# Volume per atom and net spin moment per atom of crystals of space group Amm2

The table below lists the volume per atom and net spin moment per atom of 9 crystals of space group Amm2. All values were calculated with PBEsol using VASP 6.6.1.

| crystal | volume per atom (Å³) | net moment per atom (μB) |
|---|---|---|
| MnFe2Ni3B6 | 7.784 | 0.18 |
| Fe2Ni3IrB6 | 8.227 | 0.21 |
| CoCu | 10.867 | 0.78 |
| Fe2Co2NiPt | 11.581 | 1.59 |
| Cr3Ga2Fe3 | 11.657 | 0.69 |
| TiAlBi2O6 | 11.837 | 0.05 |
| TaV3O8 | 11.989 | 0.33 |
| Al3CoNiPt | 12.536 | 0.11 |
| TaV2Mn3Sn2 | 14.639 | 0.59 |

In this table the net spin moment per atom and the volume per atom show no clear relation to each other. The volume per atom of TaV2Mn3Sn2, 14.639 Å³, is the largest in the table, while that of MnFe2Ni3B6, 7.784 Å³, is the smallest. On average, the volume per atom is 9.812 Å³ for the 4 crystals that contain iron and 12.374 Å³ for the rest.

These results do not establish that each crystal can be made. A few of them exist only as entries on paper.